For 10 crystals that contain oxygen, the net spin moments per atom given here were calculated with LAK, using VASP 6.6.1. Structural relaxation had been done earlier, with PBEsol. The column for mean atomic mass needs no calculation, since it follows from the chemical formula.

| crystal | structure | mean atomic mass (u) | net moment per atom (μB) |
|---|---|---|---|
| CrW2CO2 | Amm2 | 77.3 | 0.5 |
| Ba2CaIrO6 | Fm-3m | 60.3 | 0.3 |
| SrEuVO4 | I4mm | 50.6 | 1.1 |
| Sr2RuSnO6 | P4/mcc | 49.1 | 0.2 |
| Sr2RuSnO6 | I4/m | 49.1 | 0.2 |
| HfVO4 | I-4m2 | 48.9 | 0.2 |
| HfVO4 | Pmn2_1 | 48.9 | 0.2 |
| V2O3 | R-3c | 30.0 | 0.0 |
| VAlO3 | R-3 | 25.2 | 0.4 |
| MnCO3 | R-3c | 23.0 | 0.0 |

The net spin moment per atom and the mean atomic mass tend to rise together: a larger net spin moment per atom usually comes with a higher mean atomic mass. VAlO3 goes against this trend. Its net spin moment per atom is larger than that of Sr2RuSnO6 (P4/mcc), 0.4 μB against 0.2 μB. Yet its mean atomic mass is lower, 25.2 u against 49.1 u.